### Table of density of states near the Fermi level, distance to the site's neighbours and change in volume per atom for hafnium-doped crystals

Here you find calculated density of states near the Fermi level, distance to the site's neighbours and change in volume per atom for 6 hafnium-doped crystals. The method is r2SCAN+D3(BJ), and the program is VASP 6.6.1.

| crystal | crystal structure | defect | DOS within 0.4 eV of the Fermi level (states/eV per atom) | mean distance to neighbours (Å) | change in volume (%) |
|---|---|---|---|---|---|
| GeSeS | P-3m1 | Hf-doped, cell of 24 atoms | 0.17 | 2.5295 | 1.937 |
| ZrTiTeSe3 | Pm | Hf-doped, cell of 24 atoms | 0.25 | 2.6916 | 1.902 |
| TiSe2 | CdI2 type | Hf-doped, cell of 27 atoms | 0.26 | 2.6258 | 1.851 |
| Ta2Se | P4/nmm | Hf-doped, cell of 24 atoms | 0.45 | 2.8179 | 0.573 |
| ZrPt2Se6 | P-3m1 | Hf-doped, cell of 36 atoms | 0.12 | 2.6583 | 0.117 |
| ZrTe2 | CdI2 type | Hf-doped, cell of 27 atoms | 0.24 | 2.8784 | −0.037 |

As a rule, a larger change in volume per atom comes with a smaller distance to the site's neighbours. There may be exceptions. Take Hf-doped ZrTiTeSe3 and Hf-doped TiSe2. The change in volume per atom of Hf-doped ZrTiTeSe3 is larger (1.902 % vs. 1.851 %), but its distance to the site's neighbours is larger (2.6916 Å vs. 2.6258 Å). This goes against the trend. Hf-doped GeSeS has the smallest distance to the site's neighbours of all entries. Hf-doped ZrTe2 has the largest distance to the site's neighbours.